Films that contain selenium, calculated density of states near the Fermi level, mean nearest-neighbour distance, work function and band gap

The table lists 12 films that contain selenium with their density of states near the Fermi level, mean nearest-neighbour distance, work function and band gap, calculated with PBEsol in Quantum ESPRESSO.

```
crystal         crystal structure                    film  DOS within 0.2 eV of the Fermi level (states/eV per atom)  mean nearest-neighbour distance (Å)  work function (eV)  band gap (eV)
LaSe(110)               rock salt                   8.5 Å                                                        0.6                                2.945                 2.6           0.00
Ti9Se2(010)                  Pbam                  23.0 Å                                                        1.2                                2.625                 3.9           0.00
ScSe(001)               rock salt                  13.5 Å                                                        0.6                                2.648                 3.2           0.00
GaInSe2(110)               P4/mmm                   5.7 Å                                                        0.3                                2.707                 4.5           0.00
NiSe(11-20)                   R3m                   4.9 Å                                                        0.7                                2.325                 4.9           0.00
NbVSe4(100)                  Cmmm                   8.7 Å                                                        0.5                                2.427                 5.1           0.00
Pd4Se(001)                P-42_1c                  11.3 Å                                                        0.6                                2.445                 4.8           0.00
TiSe(10-10)             NiAs type                   8.7 Å                                                        1.2                                2.484                 3.9           0.00
KNi2Se2(101)               I4/mmm                   3.7 Å                                                        0.8                                2.449                 4.4           0.00
CoPtSeO(11-20)                R3m                   7.7 Å                                                        0.7                                2.006                 4.9           0.00
Mo3Se2O4(111)                   –  8 Å, Se at the surface                                                        0.5                                2.190                 4.9           0.00
PdTeSe(11-20)                P3m1                   5.9 Å                                                        0.3                                2.519                 5.0           0.00
```

The mean nearest-neighbour distance of LaSe(110), 2.945 Å, is the largest mean nearest-neighbour distance in the table. At the other end stands CoPtSeO(11-20) with 2.006 Å. Where the mean nearest-neighbour distance is larger, the work function is mostly smaller. An exception is NbVSe4(100): its mean nearest-neighbour distance is larger than that of CoPtSeO(11-20) (2.427 Å against 2.006 Å), yet its work function is larger (5.1 eV against 4.9 eV).